# Table of volume per atom and lattice parameter c: crystals of space group Cmm2 that contain arsenic

I ran PET-OMat-S calculations in UPET for 6 crystals of space group Cmm2 that contain arsenic and collected their volume per atom and lattice parameter c in the table below. I did not calculate the mean atomic mass. It is fixed by the formula of each crystal.

```
crystal        mean atomic mass (u)  volume per atom (Å³)   c (Å)
Al2In2Sb3As                      90                  31.4  6.3142
Cu3AsSe2S2                       61                  20.3  5.4900
Cu2AuAsSe2S2                     78                  21.8  5.5250
Y3ZnTlAs2P2                      83                  31.6  6.5677
NaSc3HgSb2As2                    84                  30.5  6.4877
Al2Ga2SbAs3                      67                  25.2  5.8584
```

As a rule in this table, a larger lattice parameter c goes together with a larger volume per atom. I note NaSc3HgSb2As2 against Al2In2Sb3As as an exception: the lattice parameter c is 6.4877 Å vs. 6.3142 Å, so the lattice parameter c of NaSc3HgSb2As2 is larger, while its volume per atom, 30.5 Å³, is smaller than the 31.4 Å³ I get for Al2In2Sb3As. I get the largest lattice parameter c for Y3ZnTlAs2P2, at 6.5677 Å, and the smallest lattice parameter c for Cu3AsSe2S2, at 5.4900 Å.